The table below lists the lattice parameter a, density of states near the Fermi level and density of 12 crystals of space group P4/nmm that contain carbon, all calculated at the r2SCAN level with the unnamed code.

| crystal | a (Å) | DOS within 0.2 eV of the Fermi level (states/eV per atom) | density (g/cm³) |
|---|---|---|---|
| LaRuC | 3.743 | 0.9 | 7.1 |
| CaGaC | 3.644 | 0.8 | 3.8 |
| YNiBC | 3.573 | 0.2 | 5.9 |
| LuNiBC | 3.477 | 0.2 | 9.4 |
| LiNiBC | 3.397 | 0.6 | 3.4 |
| ZrCoBC | 3.374 | 0.3 | 6.8 |
| ZrHfC2 | 3.307 | 0.1 | 9.5 |
| NbSiC | 3.258 | 0.4 | 6.2 |
| ZrTaC2 | 3.240 | 0.2 | 10.2 |
| NbWC | 3.211 | 0.5 | 12.2 |
| HfTiC2 | 3.191 | 0.1 | 9.1 |
| TaNbC2 | 3.161 | 0.3 | 11.1 |

On the whole, crystals with a higher density have a smaller lattice parameter a, though the tendency is not without exceptions. The tendency does not hold for LaRuC and LiNiBC. Although the density of LaRuC is higher (7.1 g/cm³ as against 3.4 g/cm³), its lattice parameter a of 3.743 Å is larger than the 3.397 Å of LiNiBC. Another case of this kind concerns LuNiBC and NbSiC. Although the density of LuNiBC is higher (9.4 g/cm³, as opposed to 6.2 g/cm³ for NbSiC), its lattice parameter a is larger, namely 3.477 Å against 3.258 Å. At 3.743 Å, the lattice parameter a of LaRuC is the largest in the table, whereas that of TaNbC2, at 3.161 Å, is the smallest. For the other crystals the mean lattice parameter a is 3.438 Å, while for the 3 that contain niobium it is 3.210 Å.